Antimony vacancies and their calculated maximum shift of a host atom and maximum gap near the Fermi level

The following table holds calculated values. It gives the maximum shift of a host atom and maximum gap near the Fermi level for 10 antimony vacancies. The calculations used PBE in VASP.

```
crystal       crystal structure                                                       defect  max. shift of a host atom (Å)  max. gap near the Fermi level (eV)
BiSb3Te4Se2                   –  Sb vacancy (next to 3 Se and 3 Te), sheet, cell of 19 atoms                           0.30                               0.757
Sb2Te3                        –                          Sb vacancy, sheet, cell of 34 atoms                           0.20                               0.738
Ti2Pb4Sb2O13               Imm2                                 Sb vacancy, cell of 41 atoms                           0.73                               1.056
AlGa4Sb4P                    Cm                   Sb vacancy (site 3 of 4), cell of 29 atoms                           0.77                               0.294
Cs3Sb2Cl9                  P321                                 Sb vacancy, cell of 27 atoms                           1.12                               1.994
AlGaInSb3                  P3m1         Sb vacancy (next to 3 Ga and 1 In), cell of 23 atoms                           1.20                               0.239
Sb2As2Te3Se3                  –  Sb vacancy (next to 3 Se and 2 Te), sheet, cell of 29 atoms                           0.60                               0.692
KNaSb2O6                     R3                   Sb vacancy (site 1 of 2), cell of 29 atoms                           0.67                               1.378
GaInSb2                     R3m         Sb vacancy (next to 3 Ga and 1 In), cell of 27 atoms                           1.01                               0.232
Zr2Co2SbP                   R3m                                 Sb vacancy, cell of 23 atoms                           0.07                               0.240
```

The maximum gap near the Fermi level ranges from 0.232 eV for the Sb vacancy in GaInSb2 to 1.994 eV for the Sb vacancy in Cs3Sb2Cl9. The maximum shift of a host atom does not follow the maximum gap near the Fermi level in any clear way here. 3 crystals in the table contain gallium. Their mean maximum gap near the Fermi level is 0.255 eV. The mean for the other crystals is 0.979 eV.